## The effective hole mass, lattice parameter c and lattice parameter b of crystals of space group Pmm2

Here are 7 crystals of space group Pmm2, each with its effective hole mass, lattice parameter c and lattice parameter b as calculated by PBE+D3(BJ). The calculations were run in SIESTA.

```
crystal        hole mass (mₑ)  c (Å)   b (Å)
MgZn3Te4                  0.2   6.24  8.8274
Al2GaInSb2As2             0.1   6.03  8.5398
Al3GaSb2As2               0.2   5.93  8.4038
MgZn3Se4                  0.3   5.77  8.1890
ZnSn3O4                   0.8   4.65  7.8860
Si3PbC4                   0.6   4.60  6.5114
Si3SnC4                   0.6   4.54  6.4368
```

The effective hole mass and the lattice parameter b are broadly linked in an inverse way, in that crystals with a larger effective hole mass mostly show a smaller lattice parameter b. Compare ZnSn3O4 and Si3SnC4: the effective hole mass is larger for ZnSn3O4 (0.8 mₑ, against 0.6 mₑ), while the lattice parameter b is larger (7.8860 Å, against 6.4368 Å). The effective hole mass ranges from 0.1 mₑ for Al2GaInSb2As2 up to 0.8 mₑ for ZnSn3O4.